### Comparing band gap, surface energy and electron affinity across films that contain arsenic

Below are 9 films that contain arsenic. Their band gap, surface energy and electron affinity come from calculations with LDA in Quantum ESPRESSO.

| crystal | crystal structure | film | band gap (eV) | surface energy (J/m²) | electron affinity (eV) |
|---|---|---|---|---|---|
| SbAs(11-20) | R3m | 6.1 Å | 0.190 | 0.63 | 4.7 |
| Al2Ga2InAs5(11-20) | R3m | 6.1 Å | 0.205 | 0.81 | 5.1 |
| In3As2P(010) | Imm2 | 6.3 Å | 0.391 | 0.70 | 4.8 |
| Al2SbAs(11-20) | R3m | 14.6 Å | 0.443 | 0.72 | 4.7 |
| AlGaSbAs(11-20) | R3m | 8.3 Å | 0.750 | 0.70 | 4.3 |
| Ga2In2As3P(11-20) | R3m | 8.2 Å | 1.058 | 0.65 | 4.2 |
| Al4InSbAs4(010) | Imm2 | 4.1 Å | 1.380 | 0.67 | 4.0 |
| Zn2AsBr(11-20) | R3m | 6.1 Å | 1.389 | 0.37 | 4.2 |
| Hg2AsI(11-20) | R3m | 4.5 Å | 1.942 | 0.15 | 3.9 |

Of all the crystals, Al2Ga2InAs5(11-20) has the highest surface energy (0.81 J/m²). Hg2AsI(11-20) has the lowest surface energy (0.15 J/m²). There is a trend in the table. Crystals with a larger electron affinity tend to have a higher surface energy. The trend does not hold for SbAs(11-20) and Al4InSbAs4(010). SbAs(11-20) has an electron affinity of 4.7 eV and Al4InSbAs4(010) one of 4.0 eV. Still, the surface energy of SbAs(11-20) is lower: 0.63 J/m² against 0.67 J/m². Taking only the 4 crystals that contain aluminium, the mean surface energy is 0.72 J/m². Taking all the others, it is 0.50 J/m².